# Comparison of ionisation energy, surface energy, mean nearest-neighbour distance and electron affinity across films that contain antimony

Below are the ionisation energy, surface energy, mean nearest-neighbour distance and electron affinity of 11 films that contain antimony. Every value was computed with PBE using VASP 6.6.1.

| crystal | crystal structure | film | ionisation energy (eV) | surface energy (J/m²) | mean nearest-neighbour distance (Å) | electron affinity (eV) |
|---|---|---|---|---|---|---|
| B2SbAs(11-20) | R3m | 3.6 Å | 5.13 | 0.85 | 2.0464 | 4.1 |
| Al4SbAsP2(11-20) | R3m | 6.1 Å | 5.12 | 0.69 | 2.4259 | 5.0 |
| Al2SbAs(100) | P-4m2 | 14.8 Å | 4.86 | 0.59 | 2.5547 | 4.3 |
| Al5SbAs3P(010) | Imm2 | 4.1 Å | 5.02 | 0.55 | 2.4139 | 3.7 |
| GaAlSb2(11-20) | R3m | 6.6 Å | 4.75 | 0.52 | 2.6881 | 4.7 |
| Al4InSb5(11-20) | R3m | 6.7 Å | 4.84 | 0.50 | 2.7056 | 4.7 |
| In5SbAs2P2(100) | Imm2 | 6.6 Å | 4.97 | 0.49 | 2.6282 | 4.4 |
| In3SbAsP(11-20) | P3m1 | 6.6 Å | 4.91 | 0.43 | 2.6538 | 4.4 |
| Al2In3Sb3As2(100) | Imm2 | 8.9 Å | 4.73 | 0.42 | 2.6568 | 4.0 |
| GaIn2Sb3(100) | I-4m2 | 6.9 Å | 4.55 | 0.40 | 2.7903 | 4.3 |
| KSb2(010) | C2/m | 6.3 Å | 2.50 | 0.26 | 3.0445 | 2.4 |

The surface energy is highest for B2SbAs(11-20) and lowest for KSb2(010), at 0.85 J/m² and 0.26 J/m² respectively. A larger mean nearest-neighbour distance tends to go with a lower surface energy, although not in every case. One exception is GaAlSb2(11-20) against In5SbAs2P2(100): GaAlSb2(11-20) has the larger mean nearest-neighbour distance (2.6881 Å against 2.6282 Å), yet its surface energy is higher, at 0.52 J/m² compared with 0.49 J/m². The same happens with Al4InSb5(11-20) and In3SbAsP(11-20): Al4InSb5(11-20) has the larger mean nearest-neighbour distance (2.7056 Å vs 2.6538 Å), while its surface energy (0.50 J/m²) is higher than that of In3SbAsP(11-20) (0.43 J/m²). Averaged over the 7 entries that contain arsenic, the surface energy comes to 0.57 J/m², against 0.42 J/m² for the remaining crystals.